### Calculated gap between filled and empty levels and distance to the site's neighbours for point defects in crystals that contain caesium

For 6 point defects in crystals that contain caesium I have put together the gap between filled and empty levels and distance to the site's neighbours below. None of these numbers are measured. They come from PBEsol calculations run in VASP.

```
crystal      crystal structure                      defect  gap between filled and empty levels (eV)  mean distance to neighbours (Å)
CsRbMnF6                 F-43m  Fe-doped, cell of 36 atoms                                      0.00                             1.81
CsAgO                   I4/mmm   P-doped, cell of 36 atoms                                      0.49                             2.28
Cs2PdBr4                P4/mmm  Se-doped, cell of 28 atoms                                      0.09                             2.32
Cs2TiCu2Se4           P4_2/mcm  Mn-doped, cell of 36 atoms                                      0.34                             2.48
Cs2O                      R-3m                     14.3% N                                      0.25                             2.91
Cs2IBr                  P4/mmm  Te-doped, cell of 32 atoms                                      0.00                             3.86
```

The distance to the site's neighbours ranges from 1.81 Å for Fe-doped CsRbMnF6 up to 3.86 Å for Te-doped Cs2IBr. If you sort the crystals by gap between filled and empty levels, the distance to the site's neighbours jumps around without any clear trend.